Calculated minimum optical phonon frequency, elastic constant C13, elastic constant C44 and Poisson's ratio are given for 9 crystals of space group R3m that contain arsenic. The calculations used PET-OMAD-S and were run in UPET 0.3.1.

| crystal | min. optical phonon at Γ (cm⁻¹) | C13 (GPa) | C44 (GPa) | Poisson's ratio |
|---|---|---|---|---|
| B2SbAs | 103.2 | 47.8 | 76 | 0.207 |
| GaInAsN | 58.1 | 64.2 | 23 | 0.396 |
| ScGaAsP | 44.9 | 48.8 | 1 | 0.431 |
| Al8AsP7 | 44.3 | 44.1 | 37 | 0.278 |
| InCdAsS | 39.7 | 35.6 | 17 | 0.332 |
| Al7As5P2 | 39.6 | 38.2 | 33 | 0.276 |
| Ga5Sb2As2P | 35.7 | 31.1 | 30 | 0.262 |
| Al3In2As5 | 32.5 | 33.6 | 26 | 0.290 |
| Ga7Sb6As | 25.0 | 26.2 | 24 | 0.270 |

Crystals with a higher elastic constant C44 tend to have a lower Poisson's ratio, though not in every case. Al8AsP7 and Ga5Sb2As2P do not follow this tendency. Al8AsP7 has the higher elastic constant C44 (37 GPa against 30 GPa), but its Poisson's ratio (0.278) is higher than that of Ga5Sb2As2P (0.262). ScGaAsP has the highest Poisson's ratio in this set (0.431). The lowest value is that of B2SbAs (0.207).